# Results for crystals that contain palladium: formation energy and density of states near the Fermi level

Values of formation energy and density of states near the Fermi level were calculated for 14 crystals that contain palladium using rev-vdW-DF2 in CP2K 2026.2 and are tabulated here. No calculation is needed for the mean atomic mass, which is fixed by the formula.

<table>
<tr><th>crystal</th><th>structure</th><th>formation energy (eV/atom)</th><th>DOS within 0.2 eV of the Fermi level (states/eV per atom)</th><th>mean atomic mass (u)</th></tr>
<tr><td>BaPd2Bi2</td><td>P4/mmm</td><td>-0.37</td><td>0.648</td><td>153.63</td></tr>
<tr><td>PdPt5SiGe2</td><td>Amm2</td><td>-0.42</td><td>0.221</td><td>139.46</td></tr>
<tr><td>Cd3Pd2</td><td>P-3m1</td><td>-0.27</td><td>0.380</td><td>110.01</td></tr>
<tr><td>TiPdGe</td><td>P4/nmm</td><td>-0.42</td><td>0.822</td><td>75.64</td></tr>
<tr><td>PdMoGe</td><td>P4/nmm</td><td>-0.06</td><td>0.639</td><td>91.67</td></tr>
<tr><td>Al3Pd2</td><td>P-3m1</td><td>-0.74</td><td>0.235</td><td>58.76</td></tr>
<tr><td>PdTeSe</td><td>P3m1</td><td>-0.27</td><td>0.452</td><td>104.33</td></tr>
<tr><td>Ba2AlPd2</td><td>Fdd2</td><td>-0.60</td><td>0.690</td><td>102.90</td></tr>
<tr><td>NbPdW2Si5</td><td>Cm</td><td>-0.17</td><td>0.433</td><td>78.60</td></tr>
<tr><td>PdWGe</td><td>P4/nmm</td><td>0.08</td><td>0.633</td><td>120.96</td></tr>
<tr><td>GaPd2</td><td>P-62m</td><td>-0.55</td><td>0.458</td><td>94.19</td></tr>
<tr><td>PdPt3Si3Ge</td><td>Pm</td><td>-0.55</td><td>0.252</td><td>106.07</td></tr>
<tr><td>Li2Pd</td><td>R3m</td><td>-0.24</td><td>0.345</td><td>40.10</td></tr>
<tr><td>In3Pd2</td><td>P-3m1</td><td>-0.42</td><td>0.312</td><td>111.46</td></tr>
</table>

The density of states near the Fermi level ranges from 0.221 states/eV per atom for PdPt5SiGe2 to 0.822 states/eV per atom for TiPdGe. No consistent trend links the formation energy to the density of states near the Fermi level across these crystals. Splitting the table, the 3 crystals that contain silicon give a mean density of states near the Fermi level of 0.302 states/eV per atom and the others a mean of 0.510 states/eV per atom.